## Point defects in crystals that contain indium compared by change in volume per atom and distance to the site's neighbours

The table below gathers 16 point defects in crystals that contain indium and gives their change in volume per atom and distance to the site's neighbours, all calculated with GFN1-xTB in tblite.

```
crystal     crystal structure                                                              defect  change in volume (%)  mean distance to neighbours (Å)
Ga2In3As4P                R3m                                          Hg-doped, cell of 30 atoms                 0.058                            2.596
AlGaIn3P5                 R3m                                                            16.7% Pb                 1.753                            2.712
Al2GaInP4                  Pm                                          Hg-doped, cell of 32 atoms                -0.041                            2.596
Ga3InP4                   R3m  Si-doped, +3% biaxial strain in the (0001) plane, cell of 32 atoms                -0.138                            2.292
In4SbAsP2               P-42m                                          Sn-doped, cell of 32 atoms                 0.512                            2.763
In4AsP3                  Amm2                                          Sb-doped, cell of 32 atoms                 1.095                            2.777
Ga2InP3                    Cm                   25% Mg, −3.6% biaxial strain in the (11-20) plane                -0.502                            2.404
In2AsP                     Cm                                          Pb-doped, cell of 24 atoms                 1.817                            2.684
AlGaInAs3                P3m1                                                            12.5% Zn                 0.479                            2.565
AlGa3In2P6                 Cm                                                              25% Cd                 1.058                            2.641
In6SbP5                    Pm                                          Pb-doped, cell of 24 atoms                 1.434                            2.644
AlGa2InAs4                R3m                                          Hg-doped, cell of 48 atoms                 0.649                            2.686
In6As3P2N                P3m1                                                            16.7% Ge                 0.165                            2.678
In7As4P3                   R3                                          Se-doped, cell of 28 atoms                 1.320                            2.689
Ga5InAs3P3                 Cm                                                             16.7% S                 0.577                            2.528
AlGaIn2P4                 R3m                                                            6.25% Te                 2.476                            2.796
```

Broadly speaking, a larger distance to the site's neighbours goes hand in hand with a larger change in volume per atom in this table. Sn-doped In4SbAsP2 and Pb-doped In6SbP5 go against the tendency: Sn-doped In4SbAsP2 has the larger distance to the site's neighbours of the two (2.763 Å against 2.644 Å), while its change in volume per atom is smaller (0.512 % against 1.434 %). With a distance to the site's neighbours of 2.777 Å for Sb-doped In4AsP3 and 2.796 Å for AlGaIn2P4 with 6.25% Te, the two crystals are nearly matched, but their change in volume per atom is not, at 1.095 % and 2.476 %.